The band gap and formation energy given here for 10 crystals of space group Cmmm are calculated values (LDA, Quantum ESPRESSO). Unlike the other columns, the mean atomic mass was derived from the formula.

\begin{tabular}{lrrr}
\hline
crystal & band gap (eV) & formation energy (eV/atom) & mean atomic mass (u) \\
\hline
WSiO4 & 0.000 & -2.6710 & 46 \\
Al3Ni5 & 0.000 & -0.5930 & 47 \\
NbMo3 & 0.000 & -0.0589 & 95 \\
W3MoO12 & 0.211 & -2.3717 & 52 \\
K2WPbF12 & 2.378 & -2.7125 & 44 \\
K2WGeF12 & 1.815 & -2.9257 & 35 \\
TiAl2 & 0.000 & -0.4595 & 34 \\
NbMo5 & 0.000 & -0.0651 & 95 \\
K2WSnF12 & 2.220 & -2.9103 & 38 \\
Ti2SnPb3O9 & 2.341 & -2.3075 & 65 \\
\hline
\end{tabular}

The band gap tends to decrease as the formation energy increases: crystals whose formation energy is higher mostly have a smaller band gap. Although the formation energy of K2WPbF12 (-2.7125 eV/atom) is higher than that of K2WGeF12 (-2.9257 eV/atom), the band gap of K2WPbF12 (2.378 eV) is larger than that of K2WGeF12 (1.815 eV). Likewise, the formation energy of Ti2SnPb3O9 (-2.3075 eV/atom) is higher than that of WSiO4 (-2.6710 eV/atom), while the band gap of Ti2SnPb3O9 (2.341 eV) is larger than that of WSiO4 (0.000 eV). Along K2WGeF12 1.815 eV, K2WSnF12 2.220 eV, K2WPbF12 2.378 eV, where only one element changes, going down its group, the band gap increases monotonically. The 3 crystals that contain potassium have a mean band gap of 2.138 eV, compared with 0.365 eV for the others. Although the formation energy of WSiO4 (-2.6710 eV/atom) is close to that of K2WPbF12 (-2.7125 eV/atom), their band gap differs markedly: 0.000 eV against 2.378 eV.